For 6 films that contain nitrogen, the band gap and ionisation energy were calculated with HSE06+D3(BJ) using VASP, and the values are given below. Prior to these calculations, all structures were relaxed with PBEsol.

| crystal | crystal structure | film | band gap (eV) | ionisation energy (eV) |
|---|---|---|---|---|
| AlN(10-10) | wurtzite | 10.8 Å | 3.854 | 6.50 |
| GeSnN2(010) | Ima2 | 11.5 Å | 1.238 | 4.79 |
| AlGaPN(11-20) | P3m1 | 5.2 Å | 1.974 | 5.94 |
| Al2PN(11-20) | R3m | 10.3 Å | 1.581 | 5.33 |
| MgGeN2(11-20) | P3m1 | 9.6 Å | 1.973 | 5.62 |
| InN(11-20) | wurtzite | 7.1 Å | 1.276 | 5.89 |

For AlN(10-10) an ionisation energy of 6.50 eV was obtained, the highest in the set, and for GeSnN2(010) one of 4.79 eV, the lowest. Crystals with a larger band gap tend to have a higher ionisation energy as well.

Against the trend, a larger band gap is found for Al2PN(11-20) than for InN(11-20) (1.581 eV and 1.276 eV), whereas the ionisation energy of Al2PN(11-20) is lower: 5.33 eV, compared with 5.89 eV. The mean ionisation energy is 5.92 eV for the 3 crystals that contain aluminium and 5.43 eV for all others.